For 12 crystals of three elements, the table gives the effective hole mass, elastic constant C33, minimum optical phonon frequency and volume per atom as calculated with PBEsol in SIESTA.

```
crystal   structure  hole mass (mₑ)  C33 (GPa)  min. optical phonon at Γ (cm⁻¹)  volume per atom (Å³)
ScH2F        P4/mmm           0.622     293.82                             -372                  15.0
AlInO3         R-3c           1.866     317.74                             -118                  10.0
RbICl2         R-3m           1.216      18.65                               30                  32.1
K2Na3Cl5     I4/mmm           2.148      52.69                               37                  25.9
KAu3Se2       P-3m1           0.373      26.69                               41                  25.9
Ba3SeS2       P-6m2           1.557      86.12                               55                  33.2
Ba2PI          R-3m           1.201      45.99                               59                  38.9
NaTaO2     P6_3/mmc           0.618     259.67                               60                  10.8
ZnWN2      P6_3/mmc           0.648     532.39                               65                   9.8
NaGaSe2      I4/mcm           0.581     108.29                               86                  22.5
YAlN2          R-3m           0.442     412.60                              180                  11.4
GaBN2          P3m1           0.708     674.94                              261                   8.7
```

Where the elastic constant C33 is higher, the volume per atom tends to be smaller. Ba3SeS2 and KAu3Se2 break the tendency. The elastic constant C33 is higher for Ba3SeS2 (86.12 GPa, against 26.69 GPa), while the volume per atom is larger for Ba3SeS2 (33.2 Å³, against 25.9 Å³). The elastic constant C33 ranges from 18.65 GPa for RbICl2 to 674.94 GPa for GaBN2. The mean elastic constant C33 comes to 539.98 GPa for the 3 crystals that contain nitrogen, against 134.41 GPa for the rest. In this table, a negative frequency marks an imaginary mode. An imaginary mode tells us that the structure is not stable in this form.